### Computed maximum zone-centre phonon frequency without LO shift, band gap and effective electron mass, crystals of space group P-3m1

Below are 8 crystals of space group P-3m1 with their maximum zone-centre phonon frequency without LO shift, band gap and effective electron mass, all calculated with PBE+D3(BJ) using VASP.

\begin{tabular}{lrrr}
\hline
crystal & max. phonon at Γ, no LO shift (cm⁻¹) & band gap (eV) & electron mass (mₑ) \\
\hline
MgB2F8 & 1202.5 & 8.201 & 0.6 \\
Hf3Se2S4 & 325.1 & 0.488 & 0.5 \\
MoTeSe & 322.4 & 0.328 & 0.5 \\
Pd3P2S8 & 700.6 & 1.389 & 1.1 \\
Zr2Hf3S10 & 351.9 & 0.715 & 0.7 \\
MgB2Cl8 & 757.0 & 3.521 & 0.7 \\
NiO2 & 630.9 & 0.789 & 0.8 \\
MgB2Br8 & 632.2 & 2.120 & 0.6 \\
\hline
\end{tabular}

As a tendency, the maximum zone-centre phonon frequency without LO shift is higher where the band gap is larger. Compare MgB2Br8 and Pd3P2S8: MgB2Br8 has the larger band gap (2.120 eV, 1.389 eV), but the lower maximum zone-centre phonon frequency without LO shift (632.2 cm⁻¹, 700.6 cm⁻¹). Averaged over the 3 crystals that contain boron, the maximum zone-centre phonon frequency without LO shift is 863.9 cm⁻¹, against 466.2 cm⁻¹ for the others. MgB2F8 has the highest maximum zone-centre phonon frequency without LO shift in the table, 1202.5 cm⁻¹. MoTeSe has the lowest maximum zone-centre phonon frequency without LO shift, 322.4 cm⁻¹.